## Computed values for crystals of space group C2/m: formation energy and minimum direct gap

The table covers 10 crystals of space group C2/m. Its columns give the formation energy and minimum direct gap, as calculated with LDA in Quantum ESPRESSO. The mean atomic mass comes from the formula alone, not from the calculations.

| crystal | formation energy (eV/atom) | minimum direct gap (eV) | mean atomic mass (u) |
|---|---|---|---|
| Li3AlGa2O6 | -2.5666 | 5.00 | 24 |
| ScAlN2 | -1.8562 | 1.58 | 25 |
| Sc2AlN3 | -2.0042 | 1.18 | 26 |
| Sc2GaN3 | -1.6328 | 1.02 | 34 |
| MgZn2O3 | -2.0859 | 2.42 | 34 |
| In2Si2O7 | -2.6200 | 3.12 | 36 |
| Sc2InN3 | -1.5313 | 0.96 | 41 |
| Y2Sc2InN5 | -1.7283 | 1.17 | 45 |
| LaYO3 | -3.8225 | 3.93 | 55 |
| La2Sc2InN5 | -1.4439 | 0.87 | 55 |

The table shows a tendency. The higher the formation energy, the smaller the minimum direct gap, in most cases. Li3AlGa2O6 and In2Si2O7 are an exception. Li3AlGa2O6 has the higher formation energy (-2.5666 eV/atom against -2.6200 eV/atom). Yet its minimum direct gap is larger, at 5.00 eV against 3.12 eV. Li3AlGa2O6 has the largest minimum direct gap in the table (5.00 eV). The smallest belongs to La2Sc2InN5 (0.87 eV). The series Sc2AlN3 1.18 eV, Sc2GaN3 1.02 eV, Sc2InN3 0.96 eV shows a steady fall in the minimum direct gap down the group.